Density, transverse speed of sound, longitudinal speed of sound and Young's modulus of crystals of two elements

For 10 crystals of two elements, the table gives the density, transverse speed of sound, longitudinal speed of sound and Young's modulus that r2SCAN calculations in VASP yield.

```
crystal  structure  density (g/cm³)  transverse speed of sound (km/s)  longitudinal speed of sound (km/s)  Young's modulus (GPa)
CdAu       WC type             13.4                              1.16                                2.85                   50.5
HgS       wurtzite              7.4                              1.41                                3.24                   40.4
AlPt          R-3m             12.5                              2.24                                4.70                  169.3
WMo           Cmmm             14.7                              3.11                                5.75                  366.9
TaP         I4_1md             11.2                              3.36                                5.85                  316.2
VGa         P4/mmm              7.3                              3.19                                5.99                  193.1
SiGe            Pm              3.9                              4.00                                6.59                  151.2
AlNi     CsCl type              6.1                              3.72                                6.99                  219.2
RuO2          Pa-3              7.8                              4.59                                8.25                  418.6
SiO2          Pa-3              4.5                              7.34                               12.20                  595.4
```

The lowest density belongs to SiGe (3.9 g/cm³), the highest density to WMo (14.7 g/cm³). In most cases, a crystal with a higher density shows a lower longitudinal speed of sound. The tendency does not hold for WMo and HgS. Although WMo has a higher density (14.7 g/cm³ against 7.4 g/cm³), its longitudinal speed of sound is higher than that of HgS (5.75 km/s against 3.24 km/s).